The following cohesive energies of 10 crystals that contain germanium were calculated with the unnamed code with VASP 6.6.1 at the AFQMC level. Structures used here come from an earlier relaxation with r2SCAN. Values of mean atomic mass come from the chemical formula rather than from the calculations.

```
crystal    structure  mean atomic mass (u)  cohesive energy (eV/atom)
Ba2SiGeN4        I-4                 53.93                        4.9
Sr2SiGeN4        I-4                 41.50                        4.9
AgGeBO4          I-4                 36.47                        5.2
Si4GeC5         P3m1                 24.50                        6.3
Ca2SiGeN4        I-4                 29.61                        5.1
Sr2SiGeO6      Fm-3m                 37.19                        5.6
ZnGeO3           R3c                 37.20                        4.5
Mg2SiGeN4        I-4                 25.67                        4.9
Cd2SiGeN4        I-4                 47.70                        4.2
Ca2SiGeO6      Fm-3m                 27.69                        5.7
```

The cohesive energies span 4.2 eV/atom (Cd2SiGeN4) to 6.3 eV/atom (Si4GeC5). Crystals with a higher mean atomic mass mostly have a lower cohesive energy, though not without exception. Sr2SiGeO6 and Mg2SiGeN4 go against this tendency: Sr2SiGeO6 has the higher mean atomic mass (37.19 u against 25.67 u), yet its cohesive energy is higher (5.6 eV/atom against 4.9 eV/atom). The 5 crystals that contain nitrogen have a mean cohesive energy of 4.8 eV/atom, the others one of 5.5 eV/atom.

Whether all of these crystals can be made is beyond what such calculations show. A few exist only as computed structures.